### Table of density and formation energy for crystals that contain zinc

Density and formation energy of 13 crystals that contain zinc, from PBE calculations in VASP 6.6.1.

```
crystal,structure,density (g/cm³),formation energy (eV/atom)
Ta2ZnSn,Pmmm,12.47,0.162
YZnCu,Imm2,6.32,-0.331
ZnSnSe2,I4/mcm,6.18,-0.028
Zn2CdO3,Cmc2_1,5.84,-1.282
Mg2Zn2GeSn3O12,R3,5.83,-1.797
ZnCdO2,Cmmm,5.70,-1.191
Zn4SnO5,R3m,5.66,-1.295
ZnSnO2,P3m1,5.45,-1.143
ZnCd3Te2Se2,Fmm2,5.43,-0.532
ZnSiSb2,R3m,4.88,0.095
Mg5Zn3Se8,R3m,4.79,-0.857
Ba2ZnS3,Pnma,4.39,-1.657
ZnSnH6,Imma,2.65,0.330
```

Between formation energy and density there is no clear trend in these data. The 5 crystals that contain oxygen have a mean formation energy of -1.342 eV/atom, the others -0.352 eV/atom. Of all entries, ZnSnH6 has the highest formation energy and Mg2Zn2GeSn3O12 the lowest formation energy, with 0.330 eV/atom and -1.797 eV/atom.